Results for crystals that contain tin: refractive index and volume per atom

Each of the 6 crystals that contain tin in the table has been treated with r2SCAN in the unnamed code, and the refractive index and volume per atom given there are the results of these calculations.

```
crystal       structure  long-wavelength refractive index  volume per atom (Å³)
MgZn3SiSnO8         R3m                               2.0                  10.6
Mg4SiGeSn2N8         P1                               2.2                  12.5
Zr3SnO8            Immm                               2.1                  12.7
SnO2               C2/m                               1.9                  14.0
SnO2             P6_222                               1.7                  22.7
Ge3SnS8              C2                               2.3                  25.4
```

No crystal in the table exceeds Ge3SnS8 in volume per atom (25.4 Å³), and none falls below MgZn3SiSnO8 (10.6 Å³). The refractive index gives little indication of the volume per atom here.